Results on maximum gap near the Fermi level and maximum atomic spin moment for point defects in crystals that contain oxygen

This report covers 16 point defects in crystals that contain oxygen. Their maximum gap near the Fermi level and maximum atomic spin moment were obtained from r2SCAN+D3(BJ)-ATM calculations carried out in the unnamed code and are given in the following table. Prior to these calculations, the crystal structures had been relaxed with PBEsol.

| crystal | crystal structure | defect | max. gap near the Fermi level (eV) | max. spin moment of an atom (μB) |
|---|---|---|---|---|
| Ti2SnO6 | C2 | Li interstitial, cell of 37 atoms | 3.10 | 0.101 |
| Li4Cd2SiGeO8 | Pm | Li vacancy (site 1 of 2), cell of 31 atoms | 3.19 | 0.188 |
| AlGa3O6 | Cm | Ga vacancy (site 3 of 3), cell of 29 atoms | 2.70 | 0.736 |
| La2LuYO6 | Pm | La vacancy (site 1 of 2), cell of 29 atoms | 3.87 | 0.504 |
| MgZn3O4 | Cm | N-doped, −2.4% biaxial strain in the (11-20) plane, cell of 32 atoms | 0.78 | 0.540 |
| CaSO4 | Pmn2_1 | S vacancy, cell of 23 atoms | 3.10 | 1.653 |
| MgZn4Cd3O8 | Cm | 25% Cu | 0.46 | 0.649 |
| AlAsN2O | Cc | Hg-doped, cell of 30 atoms | 2.63 | 0.299 |
| La2O3 | C2/m | 25% Ba, −4.5% biaxial strain in the (11-20) plane | 3.69 | 0.324 |
| ZrHf2TiO8 | Pm | Hf vacancy (site 1 of 2), cell of 23 atoms | 2.03 | 0.776 |
| TiSi2O6 | C2 | Er-doped, cell of 36 atoms | 2.56 | 3.215 |
| Zn4SiSnO8 | I-4 | Li-doped, cell of 28 atoms | 2.49 | 0.103 |
| TaNbAl2O8 | Cm | Cd-doped, cell of 36 atoms | 3.39 | 0.334 |
| Ba3HfTi2O9 | Cmm2 | P-doped, cell of 30 atoms | 1.13 | 0.411 |
| ScInSi2O7 | C2 | Ga-doped, cell of 33 atoms | 3.67 | 0.329 |
| MgZn7O8 | Amm2 | Ag-doped, cell of 32 atoms | 0.85 | 0.276 |

Among all entries, the maximum gap near the Fermi level is largest for the La vacancy in La2LuYO6, with 3.87 eV, and smallest for MgZn4Cd3O8 with 25% Cu, with 0.46 eV. Within this set of crystals, the maximum gap near the Fermi level gives no reliable indication of the maximum atomic spin moment. Averaged over the 3 crystals that contain magnesium, the maximum gap near the Fermi level is 0.70 eV. For the remaining crystals the mean is 2.89 eV.